# A survey of crystals of space group P6_3mc that contain carbon by calculated lattice parameter c and effective electron mass

Calculations with r2SCAN+rVV10 in VASP supply the lattice parameter c and effective electron mass of the 6 crystals of space group P6_3mc that contain carbon gathered in the following table.

```
crystal  c (Å)  electron mass (mₑ)
ZrSiC2   11.24                 0.5
TaBiC2   14.78                 0.5
NbGaC2   10.42                 0.3
TaBC2     9.76                 0.1
HfSiC2   11.10                 0.5
TaGaC2   10.34                 0.4
```

- With 14.78 Å, TaBiC2 has the largest lattice parameter c in the table, and TaBC2 has the smallest, at 9.76 Å.
- In general, a larger effective electron mass goes together with a larger lattice parameter c, though not in every case.
- An exception appears with TaGaC2 and NbGaC2. Although TaGaC2 has the larger effective electron mass (0.4 mₑ against 0.3 mₑ), its lattice parameter c of 10.34 Å is smaller than the 10.42 Å of NbGaC2.